Here are 16 crystals that contain silicon. We calculated their effective hole mass and minimum direct gap with mBJ, using VASP 6.6.1. Before these runs, the structures had already been relaxed, using PBE. The mean atomic mass is here for reference. It's fixed by the formula, not computed.

```
crystal             hole mass (mₑ)  minimum direct gap (eV)  mean atomic mass (u)
TiSiPb2O6 (P4/mmm)           0.515                     1.88                    59
ZnIn6SiN8 (P3m1)             0.405                     0.69                    56
Si3Sn (P3)                   0.232                     0.98                    51
Si2PbC3 (Imm2)               0.828                     1.29                    50
Si2Ge (Cm)                   0.236                     1.15                    43
Si3Ge (P3)                   0.258                     1.35                    39
SnSiO4 (I4_1md)              1.764                     3.83                    35
TiSi2SnO8 (Pmmm)             2.104                     2.38                    29
VInSi2O8 (I-4m2)             2.539                     1.78                    29
MgSiP2 (I-42d)               0.432                     2.16                    29
YVSi2O8 (I-4m2)              3.237                     1.48                    27
VGaSi2O8 (I-4m2)             2.096                     1.96                    25
Si4GeC5 (R3m)                0.587                     4.30                    25
TiSiN2O (Cc)                 2.536                     3.02                    24
TiSiO4 (P-42_1m)             2.088                     2.91                    23
TiSi2O6 (C222)               2.801                     4.95                    22
```

For the minimum direct gap, the two ends are TiSi2O6 at 4.95 eV and ZnIn6SiN8 at 0.69 eV. Put the minimum direct gap next to the mean atomic mass. Mostly, when one goes up, the other goes down. The trend isn't perfect. Compare SnSiO4 with VGaSi2O8. Minimum direct gap: 3.83 eV and 1.96 eV. Mean atomic mass: 35 u and 25 u. So SnSiO4 has the larger minimum direct gap, but its mean atomic mass is higher. Put TiSiPb2O6 and Si2Ge side by side as well. Minimum direct gap: 1.88 eV for TiSiPb2O6, 1.15 eV for Si2Ge. So TiSiPb2O6 is the one with the larger minimum direct gap. Mean atomic mass: 59 u for TiSiPb2O6, 43 u for Si2Ge. Here the mean atomic mass of TiSiPb2O6 is the higher one. There are 5 crystals here that contain titanium. On average their minimum direct gap is 3.03 eV, against 1.91 eV for the remaining ones.